## Distance to the site's neighbours, change in volume per atom and substitution energy for nitrogen-doped crystals

For 11 nitrogen-doped crystals, the table lists distance to the site's neighbours, change in volume per atom and substitution energy as calculated at the LDA level in CP2K 2026.2.

\begin{tabular}{lrrrrr}
\hline
crystal & crystal structure & defect & mean distance to neighbours (Å) & change in volume (\%) & substitution energy (eV) \\
\hline
SnTe & rock salt & N-doped, cell of 32 atoms & 2.96 & -1.31 & 1.94 \\
Sc2C & CdI2 type & N-doped, cell of 27 atoms & 2.21 & -1.28 & -3.42 \\
Si2GeSnC2 & P3m1 & N-doped, cell of 24 atoms & 2.16 & 1.08 & -0.95 \\
ZnSnP2 & I-42d & N-doped, cell of 32 atoms & 2.10 & -3.07 & 0.69 \\
SiC & Cm & N-doped, cell of 30 atoms & 2.10 & 2.48 & -1.58 \\
TiMoTe2S2 & P-6m2 & N-doped, cell of 24 atoms & 2.02 & -2.11 & 1.52 \\
Mo2TeSeS2 & P3m1 & N-doped, cell of 36 atoms & 1.98 & -0.99 & 0.78 \\
Si7Ge & Pm & N-doped, cell of 32 atoms & 1.96 & -4.50 & 0.28 \\
GeO2 & Pbcn & N-doped, cell of 24 atoms & 1.89 & 0.85 & 4.12 \\
GeSiC2 & P-6m2 & N-doped, cell of 36 atoms & 1.80 & -1.74 & -0.68 \\
ScB2 & P6/mmm & N-doped, cell of 24 atoms & 1.77 & -2.12 & -0.36 \\
\hline
\end{tabular}

In this set, knowing the substitution energy of a crystal tells little about its change in volume per atom. At the top end of substitution energy is N-doped GeO2 with 4.12 eV. At the bottom end is N-doped Sc2C with -3.42 eV. I find a mean substitution energy of -1.66 eV for the 4 crystals that contain carbon and of 1.28 eV for the remainder.

The energies below are for neutral defects, taking the pure elements as the source and sink of the exchanged atoms.